Using the unnamed code and PBEsol, we obtained the Debye temperature, elastic constant C44, elastic constant C11 and density of 12 crystals of space group I-4, listed in the table that follows.

```
crystal	elastic Debye temperature (K)	C44 (GPa)	C11 (GPa)	density (g/cm³)
Na2BeSnS4	248	21.45	78.40	2.838
LiGaSnS4	250	26.51	38.92	3.370
Mg2SiGeN4	707	149.81	276.32	3.814
LiAl2AgSe4	238	24.82	65.73	4.294
MgBeGe2As4	328	44.78	95.00	4.507
Zn4SiGeO8	424	61.58	160.77	4.982
Sr2SiGeN4	501	83.80	288.09	5.082
SiGe5N8	660	156.89	280.84	5.426
GaInCdTe4	173	21.51	42.87	5.866
MgBePb2As4	221	31.16	68.81	6.016
Tl2CuAgTe4	150	19.81	53.84	7.001
HfGe2SnO8	482	54.51	390.15	7.630
```

The elastic constant C44 ranges from 19.81 GPa for Tl2CuAgTe4 to 156.89 GPa for SiGe5N8. Crystals with a higher elastic constant C44 tend to have a higher Debye temperature as well, though not necessarily without exceptions. MgBePb2As4 and Na2BeSnS4 run against this pattern. MgBePb2As4 has the higher elastic constant C44 (31.16 GPa vs. 21.45 GPa), and still its Debye temperature, 221 K, is lower than the 248 K found for Na2BeSnS4. The 3 crystals that contain nitrogen have a mean elastic constant C44 of 130.17 GPa, compared with 34.01 GPa for the rest.